# A table of net spin moment per atom and work function for films with (100) faces

This table shows the net spin moment per atom and work function of 9 films with (100) faces. None of the values is measured: all were calculated in SIESTA 5.4.2 with LDA. The crystal structures were relaxed beforehand with PBE, a different method from the one used for these values.

| crystal | crystal structure | film | net moment per atom (μB) | work function (eV) |
|---|---|---|---|---|
| Fe2Co5(100) | C2/m | 11.8 Å | 1.937 | 4.133 |
| Ru3W3Se2O10(100) | – | 10 Å, Se at the surface | 0.097 | 4.930 |
| Mn3BP2(100) | – | 8 Å, B at the surface | 0.836 | 4.896 |
| CrGeTe2(100) | Pnnm | 10.2 Å | 0.999 | 4.647 |
| FeCo(100) | – | 8 Å, Fe at the surface | 2.216 | 4.138 |
| Ni3Pt(100) | C2/m | 8.5 Å | 0.628 | 5.369 |
| MnFeNi2(100) | I-4m2 | 7.1 Å | 1.923 | 4.237 |
| Fe3Ni2Pt(100) | Cmmm | 7.3 Å | 1.679 | 4.616 |
| Mn2AlAs(100) | P2_1 | 14.1 Å | 0.988 | 4.309 |

Of all the crystals listed, FeCo(100) has the largest net spin moment per atom, at 2.216 μB. The smallest net spin moment per atom belongs to Ru3W3Se2O10(100), at 0.097 μB. Crystals with a larger work function tend to have a smaller net spin moment per atom. An exception is CrGeTe2(100). Its work function (4.647 eV) is larger than that of Mn2AlAs(100) (4.309 eV), while its net spin moment per atom (0.999 μB) is larger than that of Mn2AlAs(100) (0.988 μB). On average, the net spin moment per atom is 1.939 μB for the 4 crystals that contain iron and 0.710 μB for the rest.